### Calculated formation energy and minimum optical phonon frequency of crystals of space group Pmm2

The table covers 12 crystals of space group Pmm2. Its columns give the formation energy and minimum optical phonon frequency, as calculated with PBE in VASP.

```
crystal     formation energy (eV/atom)  min. optical phonon at Γ (cm⁻¹)
ScAl2InN4                      −0.9407                             −285
In4Sb3P                        −0.1230                               39
Al3InSb4                       −0.1510                               45
Al3BSb2As2                     −0.0282                               45
KLaZr2O6                       −3.2214                               46
Ca3SbAs                        −0.9155                               68
BaSrHfTiO6                     −3.2627                               70
BaCaHf2O6                      −3.3527                               71
ScCuSeO                        −1.5716                               72
TaSiSnC                         0.5385                               75
CoNiSiGe                       −0.2866                              146
SiC                             0.4672                              182
```

In this table, the formation energy and the minimum optical phonon frequency show no clear relation. The formation energy ranges from −3.3527 eV/atom for BaCaHf2O6 to 0.5385 eV/atom for TaSiSnC. An imaginary phonon frequency appears in the table as a negative value. Where one occurs, the structure is not stable in its present form.